Table of minimum direct gaps for crystals of two elements

This page collects the calculated minimum direct gaps of 10 crystals of two elements, obtained with MS2 in GPAW 26.7.0. The geometries used here were relaxed with r2SCAN+D3(BJ) beforehand. The mean atomic mass follows from the formula alone and was not calculated.

| crystal | mean atomic mass (u) | minimum direct gap (eV) |
|---|---|---|
| TiS2 (CdI2 type) | 37.3 | 0.744 |
| HBr (Cmc2_1) | 40.5 | 5.427 |
| GaS (P6_3/mmc) | 50.9 | 2.273 |
| AsS (P-3m1) | 53.5 | 0.227 |
| GaSe (C2/m) | 74.3 | 1.816 |
| GaSe (P-6m2) | 74.3 | 1.439 |
| HfS2 (CdI2 type) | 80.9 | 2.086 |
| SnSe2 (CdI2 type) | 92.2 | 1.465 |
| InSe (C2/m) | 96.9 | 1.547 |
| AuBr (P4_2/ncm) | 138.4 | 1.768 |

At 5.427 eV, the minimum direct gap of HBr is the largest in the table. At 0.227 eV, that of AsS is the smallest. Across these crystals, minimum direct gap and mean atomic mass do not follow each other in any clear way.